## Computed density of states near the Fermi level and Young's modulus of selected crystals that contain phosphorus

The table lists the density of states near the Fermi level and Young's modulus of 15 crystals that contain phosphorus, as calculated at the PBEsol level with SIESTA.

```
crystal     structure  DOS within 0.2 eV of the Fermi level (states/eV per atom)  Young's modulus (GPa)
CuGePF         P4/mmm                                                      0.156                    125
BaSrPCl        P4/mmm                                                      0.099                     58
AlIn3Bi2P2        R3m                                                      0.150                     47
BaHg2P2         P-3m1                                                      0.061                     66
TaP         rock salt                                                      0.659                    218
GaP         rock salt                                                      0.531                     88
SnP             P-3m1                                                      0.199                     51
Ti4CdP4S       I4/mmm                                                      0.757                     61
K4SnP2           R-3m                                                      0.875                     20
TlSbPBr           R3m                                                      0.114                     42
Li2InPTe       P4/mmm                                                      0.262                     51
SnP              I4mm                                                      0.253                     94
InP           WC type                                                      0.477                     68
NbP         NiAs type                                                      0.424                    301
TaP           WC type                                                      0.149                    328
```

The extremes of the Young's modulus are given by TaP (WC type) with 328 GPa at the upper end and by K4SnP2 with 20 GPa at the lower end. No clear relation between the density of states near the Fermi level and the Young's modulus is apparent in this table. A pair with closely matching densities of states near the Fermi level is formed by AlIn3Bi2P2 (0.150 states/eV per atom) and TaP (WC type) (0.149 states/eV per atom). Their Young's moduli are nevertheless clearly apart, at 47 GPa and 328 GPa.